## Calculated distance to the site's neighbours, change in volume per atom and density of states near the Fermi level of point defects in crystals that contain tellurium

Below are 10 point defects in crystals that contain tellurium with their distance to the site's neighbours, change in volume per atom and density of states near the Fermi level. All values were calculated with r2SCAN+D3(BJ) using the unnamed plane-wave code.

```
crystal        crystal structure                      defect  mean distance to neighbours (Å)  change in volume (%)  DOS within 0.4 eV of the Fermi level (states/eV per atom)
Sb8Te3                      R-3m                    12.5% Nb                            2.819                 -8.38                                                        0.5
NbWTe2Se2                  P-6m2                    12.5% Sb                            2.894                 -1.09                                                        0.4
W2Mo2Te5Se3                   Pm                      10% Sb                            2.739                 -1.20                                                        0.3
MoTe2                     P2_1/m                    6.25% As                            2.566                 -1.34                                                        0.3
HfTe2                  CdI2 type  Nb-doped, cell of 27 atoms                            2.836                 -2.02                                                        0.3
Pt5Te2Se8                   C2/m  Cl-doped, cell of 30 atoms                            2.619                  0.57                                                        0.3
Hf3Te2S4                    P3m1  Nb-doped, cell of 36 atoms                            2.530                 -1.22                                                        0.3
W2Te3Se                       Pm                    6.25% Nb                            2.818                  0.35                                                        0.2
ZrHfTe2Se2                  P3m1                    12.5% Bi                            3.065                 -0.34                                                        0.2
Zr2HfTe2Se2S2                 C2  Ti-doped, cell of 27 atoms                            2.617                 -1.55                                                        0.1
```

Knowing the density of states near the Fermi level of a crystal in this table says little about its distance to the site's neighbours. Distance to the site's neighbours ranges from 2.530 Å for Nb-doped Hf3Te2S4 to 3.065 Å for ZrHfTe2Se2 with 12.5% Bi.